Scope: 15 crystals that contain molybdenum. Quantities: minimum direct gaps. Method: SCAN, run in VASP. The crystal structures were relaxed beforehand with a different method, PBE+D3(BJ). The mean atomic mass is not a calculated result. It follows from the chemical formula.

| crystal | mean atomic mass (u) | minimum direct gap (eV) |
|---|---|---|
| W2Mo2Se5S3 (Pm) | 88 | 1.262 |
| Mo4Te2Se3S3 (Pm) | 81 | 1.116 |
| WMo3Se8 (Pmm2) | 92 | 1.163 |
| W3MoSe5S3 (Cm) | 95 | 1.384 |
| Mo2SeS3 (Pm) | 61 | 1.597 |
| WMo3S8 (P-6m2) | 61 | 1.664 |
| MoSe2 (P6_3/mmc) | 85 | 1.561 |
| Mo2TeSeS2 (P3m1) | 77 | 0.513 |
| WMoTe2Se2 (P-6m2) | 115 | 0.541 |
| WMoSe3S (P3m1) | 91 | 1.083 |
| Mo2SeS3 (Cm) | 61 | 1.555 |
| WMo3S8 (Imm2) | 61 | 1.637 |
| WMoS4 (P-3m1) | 68 | 1.601 |
| WMoTeSe3 (P3m1) | 107 | 0.982 |
| W2Mo2Se5S3 (P3m1) | 88 | 1.135 |

Crystals with a larger minimum direct gap mostly have a lower mean atomic mass. The tendency does not hold for W3MoSe5S3 and Mo2TeSeS2. Although W3MoSe5S3 has the larger minimum direct gap, 1.384 eV against 0.513 eV, its mean atomic mass of 95 u is higher than the 77 u of Mo2TeSeS2. The minimum direct gap ranges from 0.513 eV for Mo2TeSeS2 to 1.664 eV for WMo3S8 (P-6m2). With a minimum direct gap of 1.561 eV for MoSe2 and 1.555 eV for Mo2SeS3 (Cm), the two are almost equal in minimum direct gap. Their mean atomic mass, at 85 u and 61 u, is not. The 4 crystals that contain tellurium have a mean minimum direct gap of 0.788 eV. The others average 1.422 eV.